The table lists 17 films that contain selenium with their surface energy, minimum direct gap and ionisation energy. We calculate all values with PBEsol in GPAW 26.7.0.

```
crystal            crystal structure    film  surface energy (J/m²)  minimum direct gap (eV)  ionisation energy (eV)
BaSeO3(100)                   P2_1/m   8.9 Å                  0.538                    3.953                    5.01
CaSeO4(001)                   I4_1/a   5.8 Å                  0.405                    3.684                    7.56
Mg4TeSeS2(11-20)                P3m1   4.2 Å                  0.395                    3.150                    6.22
BeSe(110)                zinc blende   9.1 Å                  0.627                    2.826                    5.97
SrAlGaSe4(100)                P4/nbm   7.7 Å                  0.254                    2.456                    6.11
BaSe(001)                  rock salt   9.8 Å                  0.331                    1.806                    4.25
RbBSe3(001)                   P2_1/c   5.9 Å                  0.261                    1.639                    4.71
ZnCdSe2(010)                  Pmc2_1   7.2 Å                  0.329                    1.596                    5.63
ZnHgSe2(11-20)                  P3m1   6.2 Å                  0.239                    1.529                    5.73
Cd3TeSeS(11-20)                 P3m1   6.5 Å                  0.324                    1.519                    5.55
Cd3TeSe2(11-20)                 P3m1   8.8 Å                  0.285                    1.304                    5.54
Bi2Se3(010)                     Pnma   8.2 Å                  0.347                    1.262                    5.50
ScInSe3(11-20)              P6_3/mmc   8.6 Å                  0.282                    1.064                    5.26
HgSe(10-10)                   P3_121   6.1 Å                  0.336                    0.813                    5.33
Ge2SnSe2S(11-20)                P3m1   5.9 Å                  0.430                    0.709                    4.59
Sn2PbTe2Se(11-20)               P3m1   6.6 Å                  0.438                    0.570                    4.45
Sn3Te2Se(010)                   C2/m  13.1 Å                  0.328                    0.369                    4.42
```

ZnHgSe2(11-20) shows the lowest surface energy, 0.239 J/m². BeSe(110) shows the highest, 0.627 J/m². We find no clear link between the minimum direct gap and the surface energy in these crystals.